# Table of electron affinity, ionisation energy and band gap for films that contain indium

The table lists the electron affinity, ionisation energy and band gap of 11 films that contain indium. I calculated all values with PBE in GPAW. I took the structures from an earlier relaxation with PBEsol.

```
crystal            crystal structure    film  electron affinity (eV)  ionisation energy (eV)  band gap (eV)
Al2InAs3(11-20)                 P3m1   4.1 Å                     3.7                     5.4            1.8
ScInN2(11-20)                   P3m1   7.1 Å                     3.2                     4.6            1.4
Al2InAsP2(11-20)                P3m1   8.0 Å                     4.1                     5.4            1.2
InSb(10-10)                 wurtzite   4.0 Å                     3.4                     4.7            1.2
InTlSe2(101)                  I4/mcm  10.4 Å                     3.5                     4.8            1.2
AlGaIn2P4(010)                    Cm   6.0 Å                     4.3                     5.5            1.1
GaInAsP(010)                      Pm  10.2 Å                     3.9                     5.0            1.0
InAlN2(110)                    I-42d   6.6 Å                     4.2                     5.2            1.0
AlIn2Sb2As(11-20)               P3m1   8.9 Å                     3.7                     4.6            0.9
InN(11-20)                  wurtzite   8.8 Å                     4.9                     5.3            0.5
AlGaInAs3(100)                  Imm2   6.2 Å                     4.7                     4.9            0.2
```

Of the crystals in the table, Al2InAs3(11-20) has the largest band gap, at 1.8 eV, and AlGaInAs3(100) has the smallest band gap, at 0.2 eV. Crystals with a larger electron affinity mostly have a smaller band gap. An exception to this is AlGaIn2P4(010). Its electron affinity (4.3 eV) is larger than that of AlIn2Sb2As(11-20) (3.7 eV), yet its band gap (1.1 eV) is larger than the 0.9 eV of AlIn2Sb2As(11-20). The 3 crystals that contain gallium have a mean band gap of 0.8 eV, the others a mean of 1.1 eV.